Calculated values of elastic constant C12 and longitudinal speed of sound across crystals that contain bismuth

For 12 crystals that contain bismuth, the elastic constant C12 and longitudinal speed of sound were calculated with PET-OMat-S using UPET, and the results are collected in the table below. The mean atomic mass column is taken from the formula rather than from the calculations.

```
crystal    structure  C12 (GPa)  longitudinal speed of sound (km/s)  mean atomic mass (u)
Li2NbBiO6        R-3         55                               6.052                  41.2
ScGaBi2O6         R3        108                               4.510                  62.9
Ni2BiAs        P-6m2         82                               3.838                 100.3
NiCuSnBi        P3m1         65                               3.682                 112.5
NaBiSeS          R3m         23                               3.505                  85.8
YBi        rock salt         17                               3.330                 148.9
AlGaBi2        I-42d         26                               3.160                 128.7
BaHfBiSb         R3m         22                               3.135                 161.6
Ni2BiBr        P-4m2         27                               2.970                 101.6
LuBi       rock salt         17                               2.848                 192.0
InCuSnBi        P3m1         36                               2.496                 126.5
In2Au2Bi        P3m1         47                               2.251                 166.5
```

As a rule, though not in every case, the mean atomic mass is lower where the longitudinal speed of sound is higher. The tendency does not hold for YBi and Ni2BiBr. The longitudinal speed of sound is 3.330 km/s for YBi and 2.970 km/s for Ni2BiBr, while the mean atomic mass is 148.9 u and 101.6 u respectively, so the mean atomic mass of YBi is higher. Of the crystals listed, Li2NbBiO6 has the highest longitudinal speed of sound (6.052 km/s) and In2Au2Bi the lowest (2.251 km/s).